In this section we turn to 8 crystals of space group Imma, whose volume per atom, formation energy and lattice parameter b were calculated with rev-vdW-DF2 using VASP and are set out in the table below.

```
crystal  volume per atom (Å³)  formation energy (eV/atom)   b (Å)
ZnSnSe2                  26.9                       −0.23  7.2406
ZnSnS2                   24.2                       −0.39  6.8895
CdSnO2                   17.4                       −1.14  5.8426
SnPb3O4                  19.9                       −1.30  5.6345
MgSnO2                   16.9                       −1.94  5.5747
ZnSnO2                   17.3                       −1.29  5.5703
CuSnO2                   17.1                       −0.95  5.4573
GeSnO2                   16.2                       −1.34  5.2710
```

The lattice parameter b broadly follows the volume per atom, so that crystals whose volume per atom is larger tend to have a lattice parameter b that is larger too. Compare SnPb3O4 and CdSnO2. Although the volume per atom of SnPb3O4 is larger (19.9 Å³ against 17.4 Å³), its lattice parameter b (5.6345 Å) is smaller than the 5.8426 Å of CdSnO2. Among these crystals the lattice parameter b is largest for ZnSnSe2, at 7.2406 Å, and smallest for GeSnO2, at 5.2710 Å.